Calculated mean nearest-neighbour distance, effective hole mass and effective electron mass of crystals that contain silicon

The table below lists the mean nearest-neighbour distance, effective hole mass and effective electron mass of 8 crystals that contain silicon. I calculate all values with PBEsol in VASP.

```json
[
  {"crystal": "ZnCdSiO4 (Pmc2_1)", "mean nearest-neighbour distance (Å)": 1.90, "hole mass (mₑ)": 1.3, "electron mass (mₑ)": 0.233},
  {"crystal": "Si5Ge2 (R3m)", "mean nearest-neighbour distance (Å)": 2.37, "hole mass (mₑ)": 0.2, "electron mass (mₑ)": 0.265},
  {"crystal": "CdSiP2 (I-42d)", "mean nearest-neighbour distance (Å)": 2.33, "hole mass (mₑ)": 0.3, "electron mass (mₑ)": 0.337},
  {"crystal": "Si3GeC4 (P3m1)", "mean nearest-neighbour distance (Å)": 1.90, "hole mass (mₑ)": 0.6, "electron mass (mₑ)": 0.349},
  {"crystal": "SiGeSn2O8 (P3m1)", "mean nearest-neighbour distance (Å)": 1.75, "hole mass (mₑ)": 2.6, "electron mass (mₑ)": 0.366},
  {"crystal": "SiSnS4 (I-4)", "mean nearest-neighbour distance (Å)": 2.18, "hole mass (mₑ)": 0.8, "electron mass (mₑ)": 0.409},
  {"crystal": "SiCO4 (P2_1)", "mean nearest-neighbour distance (Å)": 1.46, "hole mass (mₑ)": 2.6, "electron mass (mₑ)": 0.593},
  {"crystal": "Zr3SiO8 (C2/m)", "mean nearest-neighbour distance (Å)": 1.92, "hole mass (mₑ)": 2.6, "electron mass (mₑ)": 0.711}
]
```

The mean nearest-neighbour distance ranges from 1.46 Å for SiCO4 up to 2.37 Å for Si5Ge2. I see a tendency for the mean nearest-neighbour distance to be smaller in crystals whose effective hole mass is larger. Zr3SiO8 and ZnCdSiO4 go against this: Zr3SiO8 has the larger effective hole mass (2.6 mₑ against 1.3 mₑ), yet its mean nearest-neighbour distance is larger, 1.92 Å against 1.90 Å.